We calculated the mean nearest-neighbour distance and formation energy of 14 crystals of space group Immm with r2SCAN in VASP. The table collects the results. Mean atomic masses are obtained from the formulas alone and are not results of the calculations.

```
crystal,mean nearest-neighbour distance (Å),mean atomic mass (u),formation energy (eV/atom)
ScGa2N3,2.11,38,-0.84
HfSiGe2O8,1.85,40,-2.53
CoIr2Si6,2.34,68,-0.49
NbV2SnO8,1.97,37,-2.52
Ti2NbWO8,1.98,42,-2.87
MgAlB4,1.97,16,-0.16
HfSi2GeO8,1.82,36,-2.75
Y2Al3N5,2.12,33,-1.34
CoPt2Si6,2.34,69,-0.45
KNi2Sb2P2,2.46,66,-0.30
HfSi3O8,1.80,33,-2.99
ZrTi2N3,2.14,38,-1.93
HfTi4N5,2.13,44,-1.97
Sr2CuS3,2.53,56,-1.66
```

As a tendency, a larger mean nearest-neighbour distance is found together with a higher mean atomic mass. HfSiGe2O8 runs against this tendency: its mean atomic mass is higher than that of Y2Al3N5 (40 u vs. 33 u), but its mean nearest-neighbour distance is smaller (1.85 Å vs. 2.12 Å). Of all entries, Sr2CuS3 has the largest mean nearest-neighbour distance and HfSi3O8 the smallest mean nearest-neighbour distance, with 2.53 Å and 1.80 Å.